## Calculated maximum atomic spin moment, change in volume per atom, distance to the site's neighbours and gap between filled and empty levels of point defects in crystals that contain phosphorus

Table entries give the maximum atomic spin moment, change in volume per atom, distance to the site's neighbours and gap between filled and empty levels for 10 point defects in crystals that contain phosphorus. These values come from r2SCAN calculations carried out in the unnamed plane-wave code.

| crystal | crystal structure | defect | max. spin moment of an atom (μB) | change in volume (%) | mean distance to neighbours (Å) | gap between filled and empty levels (eV) |
|---|---|---|---|---|---|---|
| Cu2AgPS4 | Pmn2_1 | Pb-doped, cell of 32 atoms | 0.22 | 5.3 | 2.7633 | 0.38 |
| GaAlP2 | R3m | S-doped, cell of 28 atoms | 0.28 | 0.4 | 2.4575 | 0.13 |
| CdGeP2 | I-42d | Nb-doped, cell of 32 atoms | 0.56 | 1.0 | 2.4091 | 0.25 |
| Cu3PSe4 | I-42m | Mo-doped, cell of 40 atoms | 0.87 | 0.8 | 2.3960 | 0.18 |
| AlP | zinc blende | V-doped, cell of 54 atoms | 1.80 | 0.2 | 2.3868 | 1.16 |
| RuP4 | P-1 | Co-doped, cell of 30 atoms | 0.83 | −0.8 | 2.3431 | 0.55 |
| AlGa3P4 | P-43m | Ni-doped, cell of 32 atoms | 1.27 | −1.0 | 2.2672 | 0.07 |
| YPO4 | I4_1/amd | F-doped, cell of 36 atoms | 0.12 | 1.9 | 2.1246 | 2.18 |
| AlGaPN | Pmn2_1 | 25% Mn | 3.41 | −1.1 | 1.9847 | 0.00 |
| KPH2O4 | Fdd2 | Ge-doped, cell of 32 atoms | 0.38 | 4.2 | 1.7542 | 0.56 |

The maximum atomic spin moment ranges from 0.12 μB for F-doped YPO4 to 3.41 μB for AlGaPN with 25% Mn. In general, the change in volume per atom falls as the maximum atomic spin moment rises, though not in every case. The tendency does not hold for Nb-doped CdGeP2 and S-doped GaAlP2. Of the two, Nb-doped CdGeP2 has the larger maximum atomic spin moment, at 0.56 μB compared with 0.28 μB. Its change in volume per atom, however, is larger: 1.0 % compared with 0.4 %.